Listed below are 7 point defects in crystals that contain copper together with their distance to the site's neighbours, maximum gap near the Fermi level and change in volume per atom. All values were obtained from r2SCAN+SOC calculations performed in the unnamed code.

| crystal | crystal structure | defect | mean distance to neighbours (Å) | max. gap near the Fermi level (eV) | change in volume (%) |
|---|---|---|---|---|---|
| GaCuSe2 | I-42d | 25% Cd | 2.64 | 0.2 | 6.90 |
| Cu2ZnSnS4 | I-4 | Ta-doped, cell of 40 atoms | 2.32 | 0.3 | 1.94 |
| GaCuO2 | Pna2_1 | 25% Al | 1.77 | 0.4 | −1.65 |
| Cu2HgGeS4 | Pmn2_1 | Ga-doped, cell of 32 atoms | 2.28 | 0.5 | 0.03 |
| CuAg2PSe4 | I-4 | Ge-doped, cell of 40 atoms | 2.38 | 0.5 | 0.57 |
| CuInS2 | I-42d | 25% Ga | 2.32 | 0.5 | −3.14 |
| CdCu2GeS4 | Pmn2_1 | Bi-doped, cell of 32 atoms | 2.63 | 0.9 | 3.44 |

Across the table, the distance to the site's neighbours mostly rises with the change in volume per atom, though not in every case. Ga-doped Cu2HgGeS4 and CuInS2 with 25% Ga run against the tendency: with a change in volume per atom of 0.03 % against −3.14 %, Ga-doped Cu2HgGeS4 has the larger change in volume per atom, whereas its distance to the site's neighbours, 2.28 Å against 2.32 Å, is smaller. GaCuSe2 with 25% Cd shows the largest change in volume per atom in the set, 6.90 %, while CuInS2 with 25% Ga shows the smallest, −3.14 %.